Calculated surface energy and work function of films with (100) faces that contain silver

Using VASP, PBEsol calculations were carried out for 9 films with (100) faces that contain silver. The table holds their calculated surface energy and work function.

```
crystal        crystal structure   film  surface energy (J/m²)  work function (eV)
AlAg3(100)                  Pmmn  6.9 Å                    1.1                4.71
In5Ag2(100)                 C2/m  5.0 Å                    0.6                4.03
Al4Ag(100)                  C2/m  8.2 Å                    1.0                4.18
InCuAg2(100)               I-4m2  6.1 Å                    1.1                4.29
CoAgSn2(100)              Pmn2_1  7.8 Å                    0.7                4.11
Li2CdAg(100)               F-43m  4.6 Å                    0.8                3.54
Cu2AgSn2(100)               C2/m  7.7 Å                    0.7                4.30
AgIrSi2(100)              Pmn2_1  7.1 Å                    1.1                4.69
Cu2AgSn(100)                Pmmn  8.8 Å                    0.9                4.62
```

Of all entries, AlAg3(100) gave the largest work function (4.71 eV) and Li2CdAg(100) the smallest (3.54 eV). Crystals with a higher surface energy mostly had a larger work function as well. Al4Ag(100) and Cu2AgSn2(100) went against this tendency. Al4Ag(100) had the higher surface energy (1.0 J/m² against 0.7 J/m²), yet its work function (4.18 eV) was smaller than that of Cu2AgSn2(100) (4.30 eV).